**Crystals that contain sodium: effective hole mass, band gap and effective electron mass**

Listed below are 6 crystals that contain sodium together with their effective hole mass, band gap and effective electron mass. These values were obtained from calculations with LDA performed in FLEUR. Before these calculations, the structures were relaxed with PBE. The column for the mean atomic mass was determined by the formula of each compound, not by the calculations.

| crystal | hole mass (mₑ) | band gap (eV) | mean atomic mass (u) | electron mass (mₑ) |
|---|---|---|---|---|
| NaBiO2 (R-3m) | 2.6 | 0.914 | 66.0 | 0.336 |
| Na6BrCl5 (Cmmm) | 1.2 | 4.399 | 32.9 | 0.368 |
| Na6IBrO2 (P4/mmm) | 1.2 | 1.784 | 37.7 | 0.271 |
| NaLi3H4 (Pmmm) | 0.6 | 2.985 | 6.0 | 0.348 |
| NaLuS2 (R-3m) | 0.5 | 2.107 | 65.5 | 0.512 |
| NaSnBr2Cl (P4/mmm) | 0.1 | 0.414 | 67.4 | 0.100 |

On the whole, the effective electron mass increased with the band gap, so that crystals with a larger band gap mostly had a larger effective electron mass. A comparison of Na6BrCl5 and NaLuS2 gave a contrary result: Na6BrCl5 had a larger band gap (4.399 eV, against 2.107 eV for NaLuS2), but its effective electron mass was smaller (0.368 mₑ, against 0.512 mₑ). The 3 crystals that contain bromine had a mean effective electron mass of 0.246 mₑ, against 0.399 mₑ for the others. Of the crystals in the table, NaLuS2 had the largest effective electron mass, at 0.512 mₑ, and NaSnBr2Cl the smallest, at 0.100 mₑ.